A table of films that contain nickel with their work function and density of states near the Fermi level

The following table gives the calculated work function and density of states near the Fermi level for each of 7 films that contain nickel. All values were obtained with LDA in CP2K. It should be mentioned that the crystal structures had been relaxed with PBE before these values were calculated.

```
crystal,crystal structure,film,work function (eV),DOS within 0.2 eV of the Fermi level (states/eV per atom)
Zn2NiCu(110),–,"8 Å, Ni at the surface",4.898,0.50
Al4Ni(10-11),R-3m,4.9 Å,4.296,0.50
MnNi2Ge(110),Heusler,6.2 Å,4.508,0.59
Al2CoNi(110),P4/mmm,6.1 Å,4.907,0.62
Ni6MoSi6(10-11),P6/mmm,11.0 Å,5.126,0.63
LaNi2P2(100),I4/mmm,8.0 Å,4.145,0.68
MnNiGe(11-20),P6_3/mmc,8.2 Å,4.574,0.80
```

Of the crystals in the table, Ni6MoSi6(10-11) has the largest work function, at 5.126 eV, and LaNi2P2(100) the smallest, at 4.145 eV. No clear tendency links the density of states near the Fermi level with the work function in this set of crystals.